## Band gap, effective electron mass and density of crystals that contain oxygen

We calculated the band gap, effective electron mass and density of 13 crystals that contain oxygen with r2SCAN in VASP. The results are collected in the table below.

\begin{tabular}{lrrrr}
\hline
crystal & structure & band gap (eV) & electron mass (mₑ) & density (g/cm³) \\
\hline
K3BrO & Pm-3m & 1.354 & 0.4 & 2.52 \\
SiGeS2O2 & C2 & 3.143 & 0.8 & 2.83 \\
GeSnO4 & P312 & 3.131 & 0.5 & 3.44 \\
La2Si2O7 & C2/m & 5.107 & 0.7 & 4.59 \\
LaMgAlO4 & Aem2 & 3.172 & 0.5 & 4.59 \\
SrTiAl2O6 & P4/mmm & 0.551 & 1.0 & 4.83 \\
BaSr2Ti3O9 & P4/mmm & 2.224 & 0.6 & 5.42 \\
Sr2Cu2SeOF2 & P4mm & 0.782 & 0.4 & 5.66 \\
AlInCu2O4 & C2/m & 1.278 & 0.5 & 5.85 \\
Si2Sb2O7 & Fd-3m & 2.327 & 0.4 & 5.95 \\
GaCuO2 & P6\_3/mmc & 1.295 & 0.5 & 6.26 \\
La3GeN3O2 & Fmm2 & 2.302 & 0.9 & 7.04 \\
ZrHf3O8 & Immm & 4.300 & 0.9 & 8.34 \\
\hline
\end{tabular}

Among these crystals, the band gap ranges from 0.551 eV for SrTiAl2O6 to 5.107 eV for La2Si2O7. For these crystals, the band gap and the effective electron mass are not related in any obvious way.

Averaged over the 3 crystals that contain copper, the band gap is 1.118 eV. Averaged over the rest, it is 2.761 eV. Compare SiGeS2O2 and LaMgAlO4. Their band gaps are close, 3.143 eV against 3.172 eV. Their effective electron masses are not: 0.8 mₑ against 0.5 mₑ.

This type of calculation does not establish that all of these crystals can be made, and some of them have never existed outside calculations.